The maximum atomic spin moment, density of states near the Fermi level and degree of spin polarisation near the Fermi level shown below were computed for 6 crystals of space group Imm2 that contain oxygen using r2SCAN in VASP 6.6.1. All calculations start from crystal structures that were first relaxed with PBE. Note that the mean atomic mass is determined by the composition, not by the calculations.

```
crystal,max. spin moment of an atom (μB),DOS within 0.2 eV of the Fermi level (states/eV per atom),degree of spin polarisation (%),mean atomic mass (u)
Sr2IrS2O2,0.569,0.26,66.68,66.23
TiWO4,1.082,0.18,62.25,49.28
BaRu2PbO6,1.419,0.28,84.59,64.27
SrRu2PbO6,1.440,0.28,93.44,59.30
BaSrRu2O6,1.440,0.27,77.88,52.31
SrCaRu2O6,1.465,0.30,99.91,42.58
```

Of all entries, SrCaRu2O6 shows the highest degree of spin polarisation near the Fermi level and TiWO4 the lowest. In most cases, a crystal with a higher degree of spin polarisation near the Fermi level than another also has a higher density of states near the Fermi level.